## Poisson's ratio, maximum zone-centre phonon frequency without LO shift and transverse speed of sound for a set of crystals that contain oxygen

Below are Poisson's ratio, maximum zone-centre phonon frequency without LO shift and transverse speed of sound for 14 crystals that contain oxygen. These are calculated values, obtained with MACE-MPA-0 in MACE.

```
crystal	structure	Poisson's ratio	max. phonon at Γ, no LO shift (cm⁻¹)	transverse speed of sound (km/s)
W2TeO9	P-3m1	0.2431	960.00	4.3
HfZn4SiO8	I-4	0.3765	791.74	2.2
K2TaBiO6	Amm2	0.2116	695.14	3.1
W2MoO9	Cmmm	0.2514	926.26	4.2
LuNbSiGeO8	I-4m2	0.3228	983.69	3.7
Ba2HfTiO6	P4/mmm	0.2470	697.43	3.7
ZrNiO3	R-3	0.3020	622.60	3.5
Ti3NbO8	Cm	0.3526	706.28	3.5
Zn2CdCoO4	Pm	0.3765	499.53	2.3
NaLiAl2O4	C222_1	0.2622	839.59	4.3
AuO2	I4_1/amd	0.4410	450.76	1.2
YInSeO	R3m	0.2923	343.96	2.2
MnSbO3	R3m	0.3193	563.77	2.4
TaNbO4	P-42_1m	0.3658	665.32	3.1
```

The maximum zone-centre phonon frequency without LO shift and the transverse speed of sound tend to increase together in this table. The tendency does not hold for HfZn4SiO8 and ZrNiO3. Here HfZn4SiO8 has the higher maximum zone-centre phonon frequency without LO shift, 791.74 cm⁻¹ against 622.60 cm⁻¹, but a lower transverse speed of sound, 2.2 km/s against 3.5 km/s.

LuNbSiGeO8 and NaLiAl2O4 also break the trend. The maximum zone-centre phonon frequency without LO shift is higher for LuNbSiGeO8: 983.69 cm⁻¹ against 839.59 cm⁻¹. The transverse speed of sound of LuNbSiGeO8 is nevertheless lower than that of NaLiAl2O4, at 3.7 km/s against 4.3 km/s. The highest maximum zone-centre phonon frequency without LO shift is found for LuNbSiGeO8, with 983.69 cm⁻¹. The lowest is found for YInSeO, with 343.96 cm⁻¹.